For this report, the formation energies of 6 crystals that contain iridium were calculated with PBEsol using Quantum ESPRESSO 7.5, and the results are collected in the following table. The column for mean atomic mass follows from the formula alone and is therefore not a calculated result.

| crystal | structure | formation energy (eV/atom) | mean atomic mass (u) |
|---|---|---|---|
| IrPbAsP | P3m1 | 0.05 | 126.3 |
| PdPtIr2Si4 | Pm | −0.75 | 99.8 |
| SrTiGaIr | F-43m | −0.14 | 99.4 |
| IrWO4 | P2_1/c | −1.38 | 73.3 |
| VIr3O6 | R3 | −0.85 | 72.4 |
| IrSnO4 | I4_1md | −1.24 | 62.5 |

The mean atomic mass and the formation energy appear to be linked, since a higher mean atomic mass generally comes with a higher formation energy in this set. When PdPtIr2Si4 and SrTiGaIr are compared, the tendency is reversed: PdPtIr2Si4 has the higher mean atomic mass, 99.8 u against 99.4 u, yet its formation energy is lower, −0.75 eV/atom against −0.14 eV/atom.